Table of maximum gap near the Fermi level and outward shift of the neighbours for point defects in crystals that contain tellurium

We ran PBE+D3(BJ) calculations in VASP for 9 point defects in crystals that contain tellurium. The table shows the resulting maximum gap near the Fermi level and outward shift of the neighbours.

| crystal | crystal structure | defect | max. gap near the Fermi level (eV) | mean outward shift of neighbours (Å) |
|---|---|---|---|---|
| Al4Te2SeS | P3m1 | Se-on-S antisite, cell of 32 atoms | 0.828 | 0.063 |
| Bi2Te2Se | R3m | Bi vacancy (next to 3 Se and 3 Te), cell of 34 atoms | 0.679 | 0.065 |
| Mo2TeSe3 | P3m1 | Se-on-Te antisite, −1.5% biaxial strain in the (0001) plane, cell of 24 atoms | 0.674 | -0.029 |
| Bi2Sb2Te3S3 | Cm | Bi vacancy (next to 4 S and 1 Te), cell of 29 atoms | 0.567 | 0.177 |
| W2TeS3 | P3m1 | S vacancy (site 2 of 3), cell of 23 atoms | 0.457 | -0.072 |
| Bi3SbTe5Se | Cm | Bi vacancy (site 2 of 3), cell of 29 atoms | 0.373 | -0.061 |
| PbBi4Te7 | P-3m1 | Pb-on-Bi antisite (site 1 of 2), cell of 36 atoms | 0.333 | 0.045 |
| SnBi2Sb2Te7 | P-3m1 | Bi vacancy, cell of 35 atoms | 0.278 | -0.076 |
| TeSe | P3_221 | Se vacancy, cell of 23 atoms | 0.228 | -1.156 |

The Bi vacancy in Bi2Sb2Te3S3 has the largest outward shift of the neighbours in the table, with 0.177 Å. The Se vacancy in TeSe has the smallest outward shift of the neighbours, with -1.156 Å. Compare the maximum gap near the Fermi level and outward shift of the neighbours columns. Mostly, where the maximum gap near the Fermi level is larger, the outward shift of the neighbours is larger too. The trend is not strict. For the Se-on-S antisite in Al4Te2SeS the maximum gap near the Fermi level is 0.828 eV, for the Bi vacancy in Bi2Sb2Te3S3 it is 0.567 eV. So the Se-on-S antisite in Al4Te2SeS has the larger maximum gap near the Fermi level. But the outward shift of the neighbours of the Se-on-S antisite in Al4Te2SeS (0.063 Å) is smaller than that of the Bi vacancy in Bi2Sb2Te3S3 (0.177 Å). Compare the S vacancy in W2TeS3 with the Pb-on-Bi antisite in PbBi4Te7 as well. The maximum gap near the Fermi level is 0.457 eV for the S vacancy in W2TeS3 and 0.333 eV for the Pb-on-Bi antisite in PbBi4Te7. So the S vacancy in W2TeS3 has the larger maximum gap near the Fermi level. But the outward shift of the neighbours of the S vacancy in W2TeS3 (-0.072 Å) is smaller than that of the Pb-on-Bi antisite in PbBi4Te7 (0.045 Å). This is a further exception.